**Calculated density and volume per atom of crystals that contain yttrium**

For 20 crystals that contain yttrium, the table gives the density and volume per atom. These are calculated values, obtained with PET-OMat-S+D3(BJ) in UPET 0.3.1. Unlike the other columns, the mean atomic mass comes from the formula alone and needs no calculation.

```
crystal    structure  mean atomic mass (u)  density (g/cm³)  volume per atom (Å³)
Cs2YAgCl6      Fm-3m                 67.53              3.7                30.526
LaYCl6           P-6                 55.06              3.7                24.633
Y2ZnS4        spinel                 53.06              3.8                23.084
Y2Al3BN6          Cm                 29.47              4.1                12.063
Y4Sb2Se3       P-43m                 92.90              4.4                35.149
YInTe2Cl2         Pc                 88.30              4.4                33.179
Y2AlGaN4          Cm                 41.32              4.7                14.476
YSbI6             R3                121.51              4.9                41.083
Y2Al3N5         R-3m                 32.88              5.1                10.622
Y2ScAlN4        R-3m                 38.22              5.3                12.020
YAlInN3         P2_1                 45.45              5.3                14.227
Y2Zr2O7        Fd-3m                 42.93              5.4                13.102
Y3AlN4          R-3m                 43.72              5.7                12.821
Y2ScInN4      I4/mmm                 49.20              6.1                13.290
Y2ScInN4       I-4m2                 49.20              6.2                13.261
Y2ScInN4         R3m                 49.20              6.2                13.144
YGaN2       I4_1/amd                 46.66              6.3                12.336
YAlInN3         C2/m                 45.45              6.4                11.719
Y3InN4          R-3m                 54.70              6.5                13.939
YAgTeSe          R3m                100.84              6.6                25.512
```

Crystals with a higher mean atomic mass tend to have a larger volume per atom as well, though the trend has exceptions. Compare Y2ScInN4 (R3m) with Y2AlGaN4. The mean atomic mass is 49.20 u for Y2ScInN4 (R3m) and 41.32 u for Y2AlGaN4, so Y2ScInN4 (R3m) has the higher mean atomic mass. Even so, its volume per atom is smaller: 13.144 Å³ against 14.476 Å³. Averaged over the 12 crystals that contain nitrogen, the volume per atom is 12.826 Å³, compared with 28.284 Å³ for the rest. The volume per atom spans a range from 10.622 Å³ for Y2Al3N5 up to 41.083 Å³ for YSbI6, which mark the smallest and largest values in the set.

Calculations of this kind do not tell whether all of these crystals can be made, and some of them exist only on paper.